Calculated mean nearest-neighbour distance, density and net spin moment per atom of crystals of four elements

Using GPAW and PBEsol, we calculated the mean nearest-neighbour distance, density and net spin moment per atom for 13 crystals of four elements, and the table shows the results. Mean atomic masses need no calculations of this kind, since the formula fixes them.

```
crystal       structure  mean nearest-neighbour distance (Å)  density (g/cm³)  net moment per atom (μB)  mean atomic mass (u)
Co5Ru2Si2Ge2       P3m1                                2.313              8.5                       0.2                 63.48
Mn3ZnAl5Cu3        P4mm                                2.558              6.0                       0.5                 46.31
MnCoNi3Pd3        P-4m2                                2.538             10.1                       1.1                 76.15
TiCrCN             Pmmm                                2.065              5.7                       0.0                 31.47
Zr4NbCrN6         P-3m1                                2.201              7.5                       0.2                 49.49
Ba3Fe2TeO5       P4/mmm                                2.315              6.3                       0.8                 66.48
BaSrMn2O6      P6_3/mmc                                2.077              5.9                       0.6                 43.08
MnCdAg2Cl6           R3                                2.530              4.4                       0.5                 59.58
CoCuAgIr           P3m1                                2.593             13.1                       0.5                105.64
TiCuPbH6          F-43m                                1.846              5.7                       0.1                 36.07
Hf6VSiC4          P-6m2                                2.356             11.5                       0.1                 99.83
TaFePb2O6          Pmma                                2.101              9.8                       0.4                 74.72
NbFeCo3Cu3        P-4m2                                2.504              9.2                       0.6                 64.52
```

The mean atomic mass generally follows the density. Crystals with a higher density mostly show a higher mean atomic mass, even if not all of them do. BaSrMn2O6 and MnCdAg2Cl6 go against this trend. BaSrMn2O6 has the higher density (5.9 g/cm³ against 4.4 g/cm³), yet its mean atomic mass is lower, at 43.08 u against 59.58 u. At first glance MnCdAg2Cl6 should be the denser crystal, since its atoms are heavier than those of BaSrMn2O6. But each atom also has more space, 22.297 Å³ compared with 12.134 Å³. Because density is mean atomic mass over volume per atom, that larger volume is what puts MnCdAg2Cl6 behind. Likewise, Co5Ru2Si2Ge2 has a higher density than Ba3Fe2TeO5 (8.5 g/cm³ and 6.3 g/cm³ respectively), yet its mean atomic mass is lower: 63.48 u, compared with 66.48 u for Ba3Fe2TeO5. Why is Ba3Fe2TeO5 less dense than Co5Ru2Si2Ge2 when its atoms are heavier? The larger volume per atom, 17.468 Å³ against 12.406 Å³, explains it. Density is simply mean atomic mass divided by volume per atom, and here the volume wins.